## Calculated Fermi velocity and mean nearest-neighbour distance of crystals that contain arsenic

Below are 9 crystals that contain arsenic with their Fermi velocity and mean nearest-neighbour distance. Each value was computed in ABINIT at the PBE level.

\begin{tabular}{lrr}
\hline
crystal & mean Fermi velocity (×10⁵ m/s) & mean nearest-neighbour distance (Å) \\
\hline
GaInAsN (Pmm2) & 4.794 & 2.21 \\
GaSbAsN (Pmm2) & 5.274 & 2.25 \\
InBAs2 (P3m1) & 3.880 & 2.29 \\
MgSiAs2 (P3m1) & 2.648 & 2.40 \\
MnPtAs (half-Heusler) & 6.239 & 2.61 \\
AlAs (rock salt) & 7.397 & 2.65 \\
In2SbAs (P-4m2) & 9.672 & 2.75 \\
CaZrAs2 (R-3m) & 5.824 & 2.81 \\
InAs (rock salt) & 8.044 & 2.88 \\
\hline
\end{tabular}

The Fermi velocity spans from 2.648 ×10⁵ m/s for MgSiAs2 to 9.672 ×10⁵ m/s for In2SbAs. In most cases, where the mean nearest-neighbour distance is larger, the Fermi velocity is higher. Compare MgSiAs2 and GaInAsN. MgSiAs2 has the larger mean nearest-neighbour distance, 2.40 Å against 2.21 Å. Its Fermi velocity, 2.648 ×10⁵ m/s, is still lower than the 4.794 ×10⁵ m/s of GaInAsN. One more exception concerns CaZrAs2 and AlAs. The mean nearest-neighbour distance is 2.81 Å for CaZrAs2 and 2.65 Å for AlAs, so it is larger for CaZrAs2. The Fermi velocity is 5.824 ×10⁵ m/s for CaZrAs2 and 7.397 ×10⁵ m/s for AlAs. So CaZrAs2 has the lower Fermi velocity here as well.